This table lists the formation energy, density and mean nearest-neighbour distance of 11 crystals that contain nitrogen, calculated with PET-OMat-S in UPET.

```
crystal            formation energy (eV/atom)  density (g/cm³)  mean nearest-neighbour distance (Å)
Ca2InN (Cmcm)                         -0.7209            3.858                               2.5339
Nb2SiN (P4/mmm)                       -0.1928            6.667                               2.4135
Zr3HfN4 (Imm2)                        -1.7715            8.758                               2.2810
TaWN2 (Imm2)                          -0.7328           15.265                               2.2075
TaMo2N3 (P-6m2)                       -0.6450           11.002                               2.2012
Hf4Mo3C3N4 (I4mm)                     -0.8098           11.439                               2.1782
ScAlN2 (P-3m1)                        -1.5406            4.155                               2.1409
Ga5InN6 (C2/m)                         0.0384            7.237                               2.1045
Co5Pd3N2 (I4/mmm)                      0.0472            9.234                               2.0764
NbN (wurtzite)                        -0.7219            6.606                               1.9955
Y2ScBN4 (Pmm2)                        -0.9179            4.297                               1.9426
```

The density does not follow the mean nearest-neighbour distance in any evident way within this set. The mean nearest-neighbour distance ranges from 1.9426 Å for Y2ScBN4 to 2.5339 Å for Ca2InN.